Minimum direct gap and electron affinity of films with (010) faces that contain oxygen

Here are 7 films with (010) faces that contain oxygen with their minimum direct gap and electron affinity. Every value comes from an LAK calculation in VASP 6.6.1. The crystal structures were relaxed beforehand with PBE, a different method from the one used here.

| crystal | crystal structure | film | minimum direct gap (eV) | electron affinity (eV) |
|---|---|---|---|---|
| MgHf2O5(010) | Cmcm | 10.3 Å | 3.862 | 3.692 |
| MgSn2O3(010) | P2_1/m | 6.0 Å | 1.975 | 2.976 |
| HfTiO4(010) | P2_1/m | 7.3 Å | 4.056 | 3.778 |
| TiO2(010) | Pnma | 9.4 Å | 3.577 | 4.261 |
| MgV2O6(010) | C2/m | 5.2 Å | 2.911 | 5.125 |
| SiGeO4(010) | Cmmm | 9.3 Å | 2.553 | 5.407 |
| Ta2O5(010) | Cmmm | 6.6 Å | 3.426 | 3.379 |

There is no clear pattern between electron affinity and minimum direct gap across these crystals. Looking at electron affinity, the range runs from 2.976 eV for MgSn2O3(010) up to 5.407 eV for SiGeO4(010).